### Overview of change in volume per atom and distance to the site's neighbours in point defects in crystals that contain strontium

The values of change in volume per atom and distance to the site's neighbours shown here for 7 point defects in crystals that contain strontium come from LDA calculations carried out in SIESTA.

| crystal | crystal structure | defect | change in volume (%) | mean distance to neighbours (Å) |
|---|---|---|---|---|
| Sr2HfSnO6 | I4/m | Pb-doped, cell of 40 atoms | 1.26 | 2.1309 |
| Sr2ZrRuO6 | I4/m | 16.7% F | 1.94 | 2.1466 |
| SrBi2O4 | C2/m | Cd-doped, cell of 28 atoms | -1.96 | 2.2201 |
| SrH2 | fluorite | Y-doped, cell of 48 atoms | -2.70 | 2.2637 |
| SrAgAs | P6_3/mmc | 12.5% Cd | 0.69 | 2.6189 |
| BaSrZr2O6 | Imm2 | 16.7% F | 2.10 | 2.2169 |
| SrF2 | fluorite | S-doped, cell of 24 atoms | 5.78 | 2.6623 |

Of all the entries, S-doped SrF2 comes out with the largest distance to the site's neighbours (2.6623 Å) and Pb-doped Sr2HfSnO6 with the smallest distance to the site's neighbours (2.1309 Å). We see no consistent pattern between the change in volume per atom and the distance to the site's neighbours among these entries. Averaged over the 4 entries that contain oxygen, the distance to the site's neighbours comes to 2.1786 Å, against 2.5150 Å for the remaining crystals.